## Computed basal-plane lattice thermal conductivity at 300 K and bulk modulus for crystals of space group P-3m1 that contain antimony

In VASP 6.6.1, with PBEsol, the basal-plane lattice thermal conductivity at 300 K and bulk modulus were calculated for 7 crystals of space group P-3m1 that contain antimony, and the table reports the results.

```json
[
  {"crystal": "BaCa2Sb2", "basal-plane lattice thermal conductivity at 300 K (W/(m K))": 3, "bulk modulus (GPa)": 32},
  {"crystal": "Ca3Sb2", "basal-plane lattice thermal conductivity at 300 K (W/(m K))": 2, "bulk modulus (GPa)": 36},
  {"crystal": "BaCaLi2Sb2", "basal-plane lattice thermal conductivity at 300 K (W/(m K))": 2, "bulk modulus (GPa)": 37},
  {"crystal": "BaMg2Sb2", "basal-plane lattice thermal conductivity at 300 K (W/(m K))": 6, "bulk modulus (GPa)": 40},
  {"crystal": "SrMg2Sb2", "basal-plane lattice thermal conductivity at 300 K (W/(m K))": 6, "bulk modulus (GPa)": 41},
  {"crystal": "NaLi2LaSb2", "basal-plane lattice thermal conductivity at 300 K (W/(m K))": 5, "bulk modulus (GPa)": 41},
  {"crystal": "Mg3Sb2", "basal-plane lattice thermal conductivity at 300 K (W/(m K))": 2, "bulk modulus (GPa)": 45}
]
```

No clear link between the basal-plane lattice thermal conductivity at 300 K and the bulk modulus appears among these crystals.